## Distance to the site's neighbours and change in volume per atom of point defects in crystals that contain oxygen: Calculated Values

The table lists the distance to the site's neighbours and change in volume per atom of 11 point defects in crystals that contain oxygen, calculated with rigid-ion Morse in LAMMPS.

| crystal | crystal structure | defect | mean distance to neighbours (Å) | change in volume (%) |
|---|---|---|---|---|
| MgGeO3 | R-3 | Zn-doped, cell of 40 atoms | 2.1420 | -0.24 |
| NiO | rock salt | Zn-doped, cell of 32 atoms | 2.0896 | -0.09 |
| MgO | rock salt | Zn-doped, cell of 32 atoms | 2.1028 | -0.33 |
| TiMnO3 | R3c | Mg-doped, cell of 40 atoms | 2.2107 | -0.54 |
| Ba4Zr3O10 | I4/mmm | Ca-doped, cell of 34 atoms | 2.8571 | -1.22 |
| ZnO | zinc blende | Co-doped, cell of 32 atoms | 1.9803 | 0.20 |
| Al2CoO4 | spinel | Zn-doped, cell of 28 atoms | 1.9293 | -0.11 |
| ZnSnO3 | R32 | Mg-doped, cell of 40 atoms | 2.1613 | 0.25 |
| SnO2 | P4_2/mnm | Zr-doped, cell of 24 atoms | 2.0931 | 0.92 |
| MgSnO3 | R-3 | Si-doped, cell of 40 atoms | 1.8837 | -2.12 |
| MgZn2O3 | P3m1 | Ni-doped, cell of 36 atoms | 1.9788 | 0.09 |

The distance to the site's neighbours ranges from 1.8837 Å for Si-doped MgSnO3 to 2.8571 Å for Ca-doped Ba4Zr3O10. In this table, the change in volume per atom and the distance to the site's neighbours show no clear relation.